We calculated the density, mean nearest-neighbour distance and effective hole mass of 11 crystals that contain fluorine using r2SCAN+D3(BJ) as implemented in VASP, and the results are collected in the following table. Unlike the other columns, the mean atomic mass was obtained from the formula rather than from the calculations.

\begin{tabular}{lrrrrr}
\hline
crystal & structure & mean atomic mass (u) & density (g/cm³) & mean nearest-neighbour distance (Å) & hole mass (mₑ) \\
\hline
K2CdBr2F2 & P4/mmm & 55.5 & 3.433 & 2.5744 & 1.0 \\
Cs2CdCl2F2 & P4/mmm & 69.6 & 4.091 & 2.6314 & 1.2 \\
PHF2 & P2\_12\_12\_1 & 17.5 & 2.382 & 1.5073 & 1.2 \\
BaCuTeF & P4/nmm & 86.9 & 6.400 & 2.6535 & 0.6 \\
BaCuSeF & P4/nmm & 74.7 & 6.192 & 2.5672 & 0.8 \\
Na2CdCl2F2 & P4/mmm & 38.2 & 2.704 & 2.4724 & 1.1 \\
K2CdCl2F2 & P4/mmm & 42.8 & 2.831 & 2.5264 & 1.2 \\
MgCu2F12 & P-4m2 & 25.3 & 3.317 & 1.8083 & 1.9 \\
Na4SrTe2F2 & P4/mmm & 52.5 & 2.863 & 2.6109 & 1.0 \\
SnF4 & C2/c & 38.9 & 5.907 & 2.0281 & 1.7 \\
SnF4 & I4/mmm & 38.9 & 5.063 & 1.9539 & 3.1 \\
\hline
\end{tabular}

Of all entries, SnF4 (I4/mmm) shows the largest effective hole mass, 3.1 mₑ, and BaCuTeF the smallest, 0.6 mₑ. Across the table, the effective hole mass generally runs opposite to the mean nearest-neighbour distance: where the mean nearest-neighbour distance is larger, the effective hole mass is usually smaller. Not all pairs follow the trend. For Cs2CdCl2F2, the mean nearest-neighbour distance is larger than for BaCuSeF (2.6314 Å against 2.5672 Å), while the effective hole mass of Cs2CdCl2F2 (1.2 mₑ) is larger than that of BaCuSeF (0.8 mₑ).